**Table of maximum shift of a host atom and defect formation energy for arsenic vacancies in crystals that contain arsenic**

The maximum shift of a host atom and defect formation energy given here for 11 arsenic vacancies in crystals that contain arsenic are results of PBEsol calculations run in VASP.

```
crystal      crystal structure                                                                               defect  max. shift of a host atom (Å)  defect formation energy (eV)
In3SbAs2                  P3m1                                           As vacancy (site 2 of 4), cell of 35 atoms                           0.61                         2.406
In4As3P                    R3m                                           As vacancy (site 1 of 3), cell of 31 atoms                           0.33                         2.329
Al5Sb3As2                I-4m2                                                         As vacancy, cell of 29 atoms                           0.46                         3.639
TaAs2                     C2/m  As vacancy (5-fold site), −0.8% biaxial strain in the (010) plane, cell of 35 atoms                           0.12                         3.178
TaAs                   WC type                                                         As vacancy, cell of 35 atoms                           0.07                         4.272
B3AsP2                    P3m1                                                         As vacancy, cell of 23 atoms                           0.13                         4.917
Al3Ga2InAs6                 Pm                                           As vacancy (site 5 of 6), cell of 23 atoms                           0.52                         2.376
In3AsP2                  I-4m2                                                         As vacancy, cell of 29 atoms                           0.44                         2.269
Al3In3SbAs5               P3m1                                           As vacancy (site 3 of 5), cell of 35 atoms                           0.43                         2.493
Al4BiAs3                  P3m1                                           As vacancy (site 1 of 3), cell of 31 atoms                           0.91                         3.408
Al5InSb3As3               P3m1                                          As vacancy (next to 4 Al), cell of 35 atoms                           0.99                         3.399
```

The maximum shift of a host atom and the defect formation energy appear unrelated across these crystals. The 6 crystals that contain indium have a mean defect formation energy of 2.545 eV. The others have a mean defect formation energy of 3.883 eV. Only neutral defects are included. Atoms added or removed are exchanged with the pure elements.